For 7 crystals with the fcc structure we have calculated the density of states at the Fermi level and mean nearest-neighbour distance with PBEsol, using ABINIT 10.8.3, and the results are collected in the following table.

<table>
<tr><th>crystal</th><th>DOS at the Fermi level (states/eV per atom)</th><th>mean nearest-neighbour distance (Å)</th></tr>
<tr><td>Al</td><td>0.41</td><td>2.8412</td></tr>
<tr><td>Ru</td><td>1.07</td><td>2.6665</td></tr>
<tr><td>W</td><td>1.36</td><td>2.8287</td></tr>
<tr><td>Mn</td><td>1.45</td><td>2.4467</td></tr>
<tr><td>Nb</td><td>1.46</td><td>2.9480</td></tr>
<tr><td>Ti</td><td>1.65</td><td>2.8691</td></tr>
<tr><td>Ni</td><td>1.66</td><td>2.4502</td></tr>
</table>

In this table, the mean nearest-neighbour distance and the density of states at the Fermi level show no clear relation to each other. The mean nearest-neighbour distance ranges from 2.4467 Å for Mn up to 2.9480 Å for Nb.